Calculated volume per atom and density for crystals of space group Cmcm

For 17 crystals of space group Cmcm, the volume per atom and density were calculated at the PET-MAD-S 1.6+D3(BJ) level in UPET. The results are tabulated below. The mean atomic mass listed was obtained from the formula of each crystal.

```
crystal    volume per atom (Å³)  mean atomic mass (u)  density (g/cm³)
Al2SiO5                     9.1                    20              3.7
LiC2N3                     11.1                    12              1.8
Ta3N5                      12.7                    77             10.0
AgBF4                      13.1                    32              4.1
CuC2N3                     13.2                    22              2.7
SrHfO3                     13.6                    63              7.7
AuC2N3                     13.6                    44              5.4
AgC2N3                     13.6                    29              3.5
KCuO2                      17.0                    34              3.3
RbBF4                      17.5                    29              2.7
LiZrCuS3                   17.8                    43              4.0
KAuO2                      18.6                    67              6.0
CuBiSeCl2                  22.4                    84              6.3
TiSe5                      24.2                    74              5.1
MgCl2                      25.3                    32              2.1
K2AgP                      27.1                    54              3.3
ZrTe5                      33.3                   122              6.1
```

- In most cases, the crystals with the higher mean atomic mass also showed the higher density.
- MgCl2 and Al2SiO5 went against this trend. MgCl2 had the higher mean atomic mass of the two (32 u against 20 u), yet its density was lower: 2.1 g/cm³ against 3.7 g/cm³.
- MgCl2 was the less dense of the two even though its atoms were heavier. Each atom took up more room, 25.3 Å³ against 9.1 Å³ for Al2SiO5, and since density is mean atomic mass over volume per atom, this accounted for the difference.
- The density was highest for Ta3N5 (10.0 g/cm³) and lowest for LiC2N3 (1.8 g/cm³).